**Summary of computed elastic constant C11, elastic constant C33 and formation energy for crystals of three elements**

We calculated the elastic constant C11, elastic constant C33 and formation energy of 14 crystals of three elements with PBE as implemented in VASP, and the values are collected in the table.

```
crystal   structure  C11 (GPa)  C33 (GPa)  formation energy (eV/atom)
NaCuF2       P4/mmm       72.8      97.05                       -1.74
Ti2CN        P4/mmm      526.7     546.17                       -1.35
Ta2NbN3       P-62c      516.2     643.02                       -1.16
NaAgCl2      P4/mmm       46.9      53.18                       -1.14
LiBS2         I-42d      132.2      85.04                       -0.80
MgHgSe2        P3m1       64.9      70.77                       -0.71
ZrHfGe2      P4/mmm      176.4     267.87                       -0.67
TaCdSe2       P-6m2      107.0      54.46                       -0.58
Fe3RuSi4         R3      383.4     418.70                       -0.52
MnCdSe2         R3m       71.5      73.16                       -0.50
PtSn3S8        R-3m       73.7      97.17                       -0.38
TiTaCo2      P4/mmm      312.6     308.41                       -0.28
Ga3InN4        P3m1      269.5     322.12                       -0.27
GaInSb2        P3m1       70.5      86.37                       -0.11
```

When the crystals were compared pairwise, the one with the higher elastic constant C11 usually also had the higher elastic constant C33. The trend was broken by TaCdSe2 and GaInSb2: although the elastic constant C11 was higher for TaCdSe2 (107.0 GPa) than for GaInSb2 (70.5 GPa), the elastic constant C33 of TaCdSe2 was lower, at 54.46 GPa against 86.37 GPa. A mean elastic constant C33 of 503.77 GPa was found for the 3 crystals that contain nitrogen, against 146.56 GPa for the others.